Listed are 17 crystals of three elements together with their mean nearest-neighbour distance and formation energy. The numbers come from calculations with WC, run in Quantum ESPRESSO.

| crystal | structure | mean nearest-neighbour distance (Å) | formation energy (eV/atom) |
|---|---|---|---|
| AlInO3 | R-3 | 1.940 | -2.32 |
| YScN2 | P4/mmm | 2.339 | -1.91 |
| NaLiCl2 | P4/mmm | 2.703 | -1.82 |
| La3Te2S | I4/mmm | 2.969 | -1.76 |
| Sc3InO | Pm-3m | 2.380 | -1.59 |
| Nb4CN3 | P4/mmm | 2.195 | -1.05 |
| NiBiO3 | R-3c | 2.017 | -1.01 |
| HfTiSi | P4/nmm | 2.675 | -0.77 |
| NaSbS2 | C2/m | 2.605 | -0.69 |
| Al2CuRh | Heusler | 2.574 | -0.63 |
| ZrNi2Sn | Heusler | 2.700 | -0.54 |
| Cd3TeS2 | P3m1 | 2.566 | -0.50 |
| ZrWN | P4/nmm | 2.198 | -0.28 |
| Ga3InAs4 | P-43m | 2.482 | -0.28 |
| TaNbC2 | P-6 | 2.154 | -0.12 |
| NaAlSi | P4/nmm | 2.750 | -0.10 |
| In2Cu2Au | P3m1 | 2.588 | -0.09 |

The mean nearest-neighbour distance spans a range from 1.940 Å for AlInO3 up to 2.969 Å for La3Te2S, which mark the smallest and largest values in the set. If you sort the entries by formation energy, the mean nearest-neighbour distance does not follow any clear pattern.